Mean nearest-neighbour distance and surface energy across films that contain antimony

Here we have 7 films that contain antimony, and for each one the table lists the mean nearest-neighbour distance and surface energy, all calculated with PET-OMAD-S in UPET.

| crystal | crystal structure | film | mean nearest-neighbour distance (Å) | surface energy (J/m²) |
|---|---|---|---|---|
| BiSb3Te5Se(010) | Cm | 8.5 Å | 2.7752 | 0.35 |
| Sb4Te3Se3(110) | P-1 | 14.0 Å | 2.7575 | 0.25 |
| AlGaInSb3(100) | Imm2 | 8.9 Å | 2.6820 | 0.50 |
| Al2Ga3Sb5(100) | Imm2 | 8.7 Å | 2.6443 | 0.55 |
| GaSb(10-10) | wurtzite | 3.7 Å | 2.6093 | 0.42 |
| AlGa3SbAs3(11-20) | P3m1 | 10.3 Å | 2.4583 | 0.54 |
| Al2Ga3SbAs4(010) | Imm2 | 4.1 Å | 2.4379 | 0.55 |

There's a trend here: go to a higher surface energy and the mean nearest-neighbour distance tends to be smaller. Not every pair fits. With 0.55 J/m², Al2Ga3Sb5(100) has a higher surface energy than AlGa3SbAs3(11-20) (0.54 J/m²), and still its mean nearest-neighbour distance of 2.6443 Å is larger than that of AlGa3SbAs3(11-20), 2.4583 Å. The 4 crystals that contain aluminium have a mean surface energy of 0.54 J/m², and the rest a mean of 0.34 J/m².